In this example, 9 crystals of space group Pmm2 are compared. Their density and mean nearest-neighbour distance were calculated with r2SCAN, using the unnamed plane-wave code. It should be kept in mind that the mean atomic mass follows from the formula and is not a result of the calculations.

| crystal | density (g/cm³) | mean nearest-neighbour distance (Å) | mean atomic mass (u) |
|---|---|---|---|
| InAu6Sb | 15.486 | 2.907 | 177 |
| NiCuAg4Sn2 | 9.680 | 2.783 | 99 |
| Al2SbAs | 3.996 | 2.546 | 63 |
| Ru2AsTe | 9.277 | 2.521 | 101 |
| Ge7Pb | 5.971 | 2.493 | 89 |
| YAlIn2N4 | 6.826 | 2.224 | 50 |
| SrCaHf2O6 | 6.922 | 2.136 | 58 |
| BaSrHfTiO6 | 6.772 | 2.117 | 55 |
| AlGaAsN | 4.804 | 2.097 | 46 |

Of all crystals in the table, InAu6Sb has the largest mean nearest-neighbour distance, 2.907 Å, while AlGaAsN has the smallest mean nearest-neighbour distance, 2.097 Å. It can be seen that mean atomic mass and mean nearest-neighbour distance mostly rise together: the crystals with a higher mean atomic mass usually have a larger mean nearest-neighbour distance. Not all crystals follow the trend, as Ru2AsTe and NiCuAg4Sn2 show. The mean atomic mass is higher for Ru2AsTe (101 u versus 99 u), but the mean nearest-neighbour distance of Ru2AsTe, 2.521 Å, is smaller than that of NiCuAg4Sn2, 2.783 Å.